**Calculated maximum atomic spin moment, maximum shift of a host atom and outward shift of the neighbours of arsenic vacancies in crystals that contain phosphorus**

The table lists the maximum atomic spin moment, maximum shift of a host atom and outward shift of the neighbours of 12 arsenic vacancies in crystals that contain phosphorus. All values were calculated with r2SCAN in VASP.

```
crystal     crystal structure                                               defect  max. spin moment of an atom (μB)  max. shift of a host atom (Å)  mean outward shift of neighbours (Å)
In2AsP                  P-4m2                         As vacancy, cell of 31 atoms                             0.056                          0.419                                 -0.30
Al7As6P                   R3m           As vacancy (site 6 of 6), cell of 41 atoms                             0.086                          0.418                                 -0.26
Al2AsP                  P-4m2                         As vacancy, cell of 31 atoms                             0.044                          0.340                                 -0.24
AlGaAsP                  Pmm2                         As vacancy, cell of 31 atoms                             0.081                          0.426                                 -0.24
Al3GaAs2P2                 Pm          As vacancy (next to 4 Al), cell of 31 atoms                             0.058                          0.456                                 -0.23
Al3AsP2                  P3m1                         As vacancy, cell of 23 atoms                             0.070                          0.237                                 -0.18
Al4SbAs2P                 I-4           As vacancy (site 2 of 2), cell of 31 atoms                             0.040                          0.251                                 -0.18
Al5InAs5P                  Cm           As vacancy (site 5 of 5), cell of 35 atoms                             0.090                          0.933                                 -0.18
Ga2AsP                  P-4m2                         As vacancy, cell of 31 atoms                             0.088                          0.221                                 -0.17
AlGa2AsP2                P3m1                         As vacancy, cell of 23 atoms                             0.133                          0.283                                 -0.15
B2AsP                   P-4m2                         As vacancy, cell of 31 atoms                             0.109                          0.100                                  0.08
Al3BAs2P2                P3m1  As vacancy (next to 1 Al and 3 B), cell of 31 atoms                             0.180                          1.070                                  0.76
```

The largest maximum atomic spin moment belongs to the As vacancy in Al3BAs2P2, with 0.180 μB. The smallest maximum atomic spin moment belongs to the As vacancy in Al4SbAs2P, with 0.040 μB. Crystals with a larger outward shift of the neighbours mostly have a larger maximum atomic spin moment as well. This is a trend, not a strict rule. The As vacancy in Al4SbAs2P does not fit the trend when compared with the As vacancy in Al7As6P. It has the larger outward shift of the neighbours of the two (-0.18 Å and -0.26 Å). However, its maximum atomic spin moment is smaller (0.040 μB and 0.086 μB).